The table lists 10 crystals that contain titanium with their density of states near the Fermi level, volume per atom and formation energy. All values were calculated with PBEsol in the unnamed code.

```
crystal	structure	DOS within 0.2 eV of the Fermi level (states/eV per atom)	volume per atom (Å³)	formation energy (eV/atom)
ZrTiSi2Ge2	C2	0.349	15.836	-0.582
Hf2TiTaN4	I-4m2	0.394	10.683	-1.679
TiAlMoC	P6_3mc	0.429	13.180	-0.574
Ti3NbSi3Ge	Pm	0.585	14.851	-0.541
Hf2TiMoSi4	Pmm2	0.596	15.712	-0.441
LaTiGa4	P6/mmm	0.632	18.785	-0.496
ZrTiW2N2	Amm2	0.665	12.925	-0.788
TiAl2Pt	Heusler	0.703	14.754	-0.622
Ti2InAg	P4mm	1.030	17.649	-0.057
TiNb2Ru3	P-3m1	1.171	15.044	-0.353
```

At the top of the range lies LaTiGa4, with a volume per atom of 18.785 Å³. At the bottom lies Hf2TiTaN4, with 10.683 Å³. On the whole, the volume per atom is larger where the formation energy is higher. This is a tendency, not a law. Not every pair follows this. Ti3NbSi3Ge has a formation energy of -0.541 eV/atom, and ZrTiSi2Ge2 one of -0.582 eV/atom. The volume per atom of Ti3NbSi3Ge is smaller, however, at 14.851 Å³ compared with 15.836 Å³.